### Table: band gaps for crystals of space group Imm2

In this table you will find 8 crystals of space group Imm2. I computed their band gaps with r2SCAN+D3(BJ), running VASP. Before these calculations, the structures had been relaxed with another method, namely PBE+D3(BJ). The column with the mean atomic mass needs no calculation, since the formula already fixes it.

```
crystal	band gap (eV)	mean atomic mass (u)
AlB3As4	0.0	44.9
Sb2CO5	1.3	41.9
B4AsPN2	0.0	22.1
Al3B5N8	2.1	15.4
AlB3N4	2.9	14.4
In3B5N8	0.0	31.9
Ga4AsPN2	0.0	51.6
GaB3P2N2	1.6	24.0
```

The mean band gap is 0.0 eV for the 3 crystals that contain arsenic and 1.6 eV for all others. Where the band gap is larger, the mean atomic mass is mostly lower. Compare Sb2CO5 and B4AsPN2. The band gap is 1.3 eV for Sb2CO5 and 0.0 eV for B4AsPN2, the mean atomic mass 41.9 u and 22.1 u. Here the crystal with the larger band gap has the higher mean atomic mass, contrary to the trend.